Comparing effective hole mass, band gap and effective electron mass among crystals of space group Cm that contain phosphorus

For 11 crystals of space group Cm that contain phosphorus, the effective hole mass, band gap and effective electron mass were computed with PBE. The program used was GPAW. The table summarises the results. Unlike the other columns, the mean atomic mass does not come from the calculations but from the formula of each crystal.

| crystal | hole mass (mₑ) | mean atomic mass (u) | band gap (eV) | electron mass (mₑ) |
|---|---|---|---|---|
| Al2In3As4P | 0.10 | 73 | 0.5 | 0.04 |
| B2PN | 0.49 | 17 | 1.9 | 0.41 |
| AlGaInP3 | 0.24 | 51 | 1.5 | 0.12 |
| YAl3P2N2 | 0.53 | 32 | 0.8 | 0.35 |
| Ga3In2P5 | 0.17 | 59 | 1.0 | 0.08 |
| B6PN5 | 0.34 | 14 | 1.4 | 0.45 |
| Al4GaSbP4 | 0.35 | 42 | 0.7 | 0.34 |
| Al2GaAsP2 | 0.31 | 43 | 1.6 | 0.25 |
| Cs4Sb3P3 | 0.58 | 99 | 0.5 | 0.70 |
| Al2GaIn2As4P | 0.11 | 68 | 0.5 | 0.05 |
| AlIn4AsP4 | 0.14 | 69 | 0.6 | 0.06 |

If we separate the 3 crystals that contain nitrogen from the rest, we find an average band gap of 1.4 eV for this group and 0.9 eV for the remaining crystals. When we compare mean atomic mass and band gap, we find that they tend to move in opposite directions: a higher mean atomic mass mostly goes with a smaller band gap.

The trend does not hold for AlGaInP3 and YAl3P2N2. Although the mean atomic mass of AlGaInP3 is higher (51 u compared with 32 u), its band gap of 1.5 eV is larger than the 0.8 eV of YAl3P2N2. Ga3In2P5 and Al4GaSbP4 likewise do not follow the pattern. Of the two, Ga3In2P5 has the higher mean atomic mass (59 u, compared with 42 u for Al4GaSbP4). Its band gap, however, is larger, with 1.0 eV for Ga3In2P5 and 0.7 eV for Al4GaSbP4. One should keep in mind that PBE usually underestimates band gaps compared with measurement.